**Table of density of states near the Fermi level and mean nearest-neighbour distance: films with (110) faces**

Calculated with PBE in the unnamed code: density of states near the Fermi level and mean nearest-neighbour distance of 10 films with (110) faces.

| crystal | crystal structure | film | DOS within 0.2 eV of the Fermi level (states/eV per atom) | mean nearest-neighbour distance (Å) |
|---|---|---|---|---|
| Cr2Ni5Mo3Si5(110) | – | 10 Å, Cr at the surface | 1.022 | 2.35 |
| Al2CoCu(110) | P4/mmm | 12.2 Å | 0.458 | 2.47 |
| In(110) | I4/mmm | 9.7 Å | 0.510 | 3.35 |
| ReMoTe2S2(110) | Imm2 | 15.3 Å | 0.324 | 2.49 |
| Fe3Si(110) | Fm-3m | 7.9 Å | 0.916 | 2.41 |
| MnAl2Ni(110) | P4/mmm | 9.9 Å | 0.564 | 2.48 |
| IrWO5(110) | Amm2 | 5.5 Å | 0.640 | 1.78 |
| Sn(110) | fcc | 8.5 Å | 0.649 | 3.19 |
| WAs2(110) | C2/m | 9.3 Å | 0.561 | 2.55 |
| CoPt(110) | P4/mmm | 3.8 Å | 1.412 | 2.51 |

3.35 Å for In(110) is the largest mean nearest-neighbour distance listed. The smallest is 1.78 Å, for IrWO5(110). No clear link between density of states near the Fermi level and mean nearest-neighbour distance appears here.